## Values of band gaps for crystals of space group P-4m2

Calculations with PBE0 in VASP yield the band gaps of the 13 crystals of space group P-4m2 in the table. The geometries come from an earlier relaxation with PBE. The mean atomic mass is not a result of the calculations but follows from the formula.

```
crystal      band gap (eV)  mean atomic mass (u)
Pb2TeS               1.285                   144
Hg2TeS               0.554                   140
MgHgSe2              2.055                    96
Ba3Sr3Ge2S2          0.567                    88
Ga2SbAs              1.005                    84
Ga2SbP               1.383                    73
In2PN                0.638                    69
Hf3SnO8              4.613                    65
LuNbO4               3.892                    55
Al2AsP               2.627                    40
GaAlP2               3.001                    40
Si3Ge                1.605                    39
ZrTiO4               4.575                    34
```

The band gap ranges from 0.554 eV for Hg2TeS to 4.613 eV for Hf3SnO8. A higher mean atomic mass mostly goes with a smaller band gap. An exception is MgHgSe2: its mean atomic mass is higher than that of In2PN (96 u against 69 u), yet its band gap is larger (2.055 eV against 0.638 eV). A mean band gap of 4.360 eV holds for the 3 crystals that contain oxygen, and one of 1.472 eV for the others.